## Computed volume per atom and density for crystals of space group P6/mmm

Calculations with the unnamed plane-wave code at the PBE+D3(BJ) level yielded the volume per atom and density reported below for 14 crystals of space group P6/mmm. The mean atomic mass is not a calculated result but follows directly from the chemical formula.

```
crystal,volume per atom (Å³),density (g/cm³),mean atomic mass (u)
Hf,21.6,13.71,178.49
CsV3Sb5,26.0,6.35,99.39
Mo,16.3,9.79,95.95
Zr,22.2,6.83,91.22
LiSe6,24.4,4.67,68.68
P2Se2O,22.0,3.56,47.18
PCS4,20.6,2.30,28.54
PF2,11.3,3.38,22.99
TiB4,7.8,3.86,18.22
SiC2,12.4,2.32,17.37
TiB6,9.1,2.96,16.10
B,7.4,2.42,10.81
LiB8,6.4,2.69,10.38
HC2,9.7,1.43,8.34
```

Among the crystals in the table, Hf has the highest density (13.71 g/cm³), whereas HC2 has the lowest (1.43 g/cm³). The density and the mean atomic mass tend to increase together, so that crystals whose density is higher mostly show a higher mean atomic mass. This trend does not hold for every pair, however. Of TiB6 and PCS4, TiB6 has the higher density (2.96 g/cm³ against 2.30 g/cm³), yet its mean atomic mass (16.10 u) is lower than that of PCS4 (28.54 u). The lower density of PCS4 compared with TiB6, despite its heavier atoms, follows from its larger volume per atom, which is 20.6 Å³ for PCS4 and 9.1 Å³ for TiB6. A mean density of 2.02 g/cm³ is found for the 3 crystals that contain carbon, against 5.47 g/cm³ for the remaining crystals.